**Calculated density of states near the Fermi level and maximum atomic spin moment of crystals that contain iron**

The density of states near the Fermi level and maximum atomic spin moment of 8 crystals that contain iron were obtained from PBEsol calculations performed with SIESTA 5.4.2 and are collected in the table. All structures had been relaxed previously, using PBE. The mean atomic mass is not a result of the calculations but follows directly from the chemical formula.

\begin{tabular}{lrrr}
\hline
crystal & DOS within 0.2 eV of the Fermi level (states/eV per atom) & max. spin moment of an atom (μB) & mean atomic mass (u) \\
\hline
MnFeNi3Pd3 (P-4m2) & 0.688 & 3.673 & 75.77 \\
ZnFePBr (Cm) & 0.657 & 2.770 & 58.03 \\
FeNi (P3m1) & 0.921 & 2.545 & 57.27 \\
Fe4Ni (Fmmm) & 0.986 & 2.541 & 56.41 \\
FeCuSeO (P3m1) & 0.637 & 3.614 & 53.59 \\
Ba2FeNiO6 (P4/mmm) & 0.723 & 2.822 & 48.52 \\
NaFe2S4 (P2/m) & 0.782 & 1.437 & 37.56 \\
Li2FeNiO4 (I-4m2) & 0.479 & 3.074 & 24.05 \\
\hline
\end{tabular}

Where the maximum atomic spin moment is larger, the density of states near the Fermi level is mostly lower. MnFeNi3Pd3 goes against this: its maximum atomic spin moment is larger than that of Li2FeNiO4 (3.673 μB against 3.074 μB), yet its density of states near the Fermi level is higher (0.688 states/eV per atom against 0.479 states/eV per atom). Among the crystals listed, the density of states near the Fermi level is highest for Fe4Ni, at 0.986 states/eV per atom, and lowest for Li2FeNiO4, at 0.479 states/eV per atom. Averaged over the 3 crystals that contain oxygen, the density of states near the Fermi level is 0.613 states/eV per atom. For the remaining crystals, the average is 0.807 states/eV per atom.